# Overview of maximum shift of a host atom and defect formation energy in point defects in crystals that contain arsenic

For 14 point defects in crystals that contain arsenic, the table gives the maximum shift of a host atom and defect formation energy calculated with PBE in GPAW.

| crystal | crystal structure | defect | max. shift of a host atom (Å) | defect formation energy (eV) |
|---|---|---|---|---|
| GaInBiAs | R3m | As-on-Bi antisite, cell of 28 atoms | 0.20 | -0.50 |
| Ga4Sb3As | Amm2 | As-on-Sb antisite (site 2 of 2), cell of 32 atoms | 0.14 | -0.27 |
| Ga3InSb2As2 | Amm2 | As-on-Sb antisite (next to 4 Ga), cell of 32 atoms | 0.13 | -0.17 |
| In8As7P | R3 | P-on-As antisite (site 2 of 3), cell of 32 atoms | 0.09 | 0.03 |
| LiCrAsBr | P3m1 | Cr vacancy, cell of 35 atoms | 0.16 | 0.86 |
| Cu6Hg3As4S12 | R3 | As-on-S antisite (site 4 of 4), cell of 25 atoms | 0.21 | 0.91 |
| GaAs | NiAs type | Ga vacancy, cell of 35 atoms | 0.28 | 1.29 |
| NaMnAs | P4/nmm | As-on-Mn antisite, cell of 24 atoms | 0.23 | 1.70 |
| BAs | wurtzite | H interstitial, cell of 37 atoms | 0.60 | 2.18 |
| AlGa2As3 | Pm | As vacancy (site 5 of 6), cell of 23 atoms | 0.41 | 2.86 |
| Al2BAs3 | P3m1 | Al vacancy (site 2 of 2), cell of 23 atoms | 0.29 | 2.97 |
| Al3Ga3SbAs5 | P3m1 | As vacancy (site 2 of 5), cell of 35 atoms | 0.47 | 3.86 |
| Al5AsP4 | I-4 | Al-on-As antisite, cell of 40 atoms | 0.17 | 3.93 |
| Al4AsP3 | R3m | P vacancy (site 1 of 3), cell of 31 atoms | 0.47 | 4.03 |

In most cases, the crystals whose maximum shift of a host atom is larger also have a higher defect formation energy. The Ga vacancy in GaAs and the Al-on-As antisite in Al5AsP4 go against this tendency. The maximum shift of a host atom of the Ga vacancy in GaAs is larger (0.28 Å against 0.17 Å), but its defect formation energy is lower (1.29 eV against 3.93 eV). Another such case involves the As-on-Bi antisite in GaInBiAs and the P-on-As antisite in In8As7P. Although the maximum shift of a host atom of the As-on-Bi antisite in GaInBiAs (0.20 Å) is larger than that of the P-on-As antisite in In8As7P (0.09 Å), the defect formation energy of the As-on-Bi antisite in GaInBiAs is lower, at -0.50 eV compared with 0.03 eV. Averaged over the 3 crystals that contain indium, the maximum shift of a host atom is 0.14 Å. For the rest it is 0.31 Å. Defect energies refer to neutral defects and to atoms exchanged with the pure elements.